**Table of change in volume per atom, distance to the site's neighbours and substitution energy for indium-doped crystals**

Below are the change in volume per atom, distance to the site's neighbours and substitution energy of 8 indium-doped crystals. All values were calculated with MACE-MPA-0 using MACE 0.3.16.

| crystal | crystal structure | defect | change in volume (%) | mean distance to neighbours (Å) | substitution energy (eV) |
|---|---|---|---|---|---|
| HfSiO4 | I4_1/amd | In-doped, cell of 36 atoms | 0.797 | 2.280 | 7.9 |
| ZrO2 | P2_1/c | In-doped, cell of 48 atoms | 0.913 | 2.270 | 6.4 |
| Ba3Zr2HfO9 | P-3m1 | In-doped, cell of 30 atoms | -0.571 | 2.986 | 4.9 |
| BeTeO4 | I-4 | In-doped, cell of 30 atoms | 12.520 | 2.073 | 2.1 |
| BaSrSi4 | P-3m1 | In-doped, cell of 24 atoms | 2.829 | 2.620 | 0.3 |
| PtSnSe4 | Imma | In-doped, cell of 24 atoms | 2.615 | 2.801 | -0.1 |
| Cu2HgSiS4 | Pmn2_1 | In-doped, cell of 32 atoms | -0.171 | 2.577 | -0.5 |
| Ir3RuO8 | Cmmm | In-doped, cell of 24 atoms | 2.245 | 2.136 | -1.2 |

At the top end of the substitution energy column is In-doped HfSiO4 (7.9 eV), and at the bottom end is In-doped Ir3RuO8 (-1.2 eV). Knowing the change in volume per atom of a crystal in this table tells us little about its substitution energy. The 5 crystals that contain oxygen have a mean substitution energy of 4.0 eV, compared with -0.1 eV for the rest.